# Calculated band gaps of crystals of space group I4_1/amd

The band gaps of 11 crystals of space group I4_1/amd were obtained from LDA calculations performed with Quantum ESPRESSO 7.5 and are collected in the table. Structural relaxation had been performed with r2SCAN before the calculations reported here. The mean atomic mass was determined from the formula of each crystal, not from the calculations.

| crystal | mean atomic mass (u) | band gap (eV) |
|---|---|---|
| YPO4 | 30.6 | 5.79 |
| YInN2 | 57.9 | 1.19 |
| TiO2 | 26.6 | 2.04 |
| LiInO2 | 38.4 | 1.87 |
| YAsO4 | 38.0 | 3.96 |
| TiAl2 | 33.9 | 0.00 |
| YSbO4 | 45.8 | 2.44 |
| LiGaO2 | 27.2 | 3.37 |
| Fe2PO5 | 27.8 | 0.00 |
| SnO2 | 50.2 | 1.50 |
| HfO2 | 70.2 | 4.41 |

A continuous decrease of the band gap is found in the series YPO4 5.79 eV, YAsO4 3.96 eV, YSbO4 2.44 eV, where one element is successively replaced by the one below it in the same group. No clear relation between the band gap and the mean atomic mass is apparent in this table. As a rule, smaller band gaps are calculated with LDA than are measured.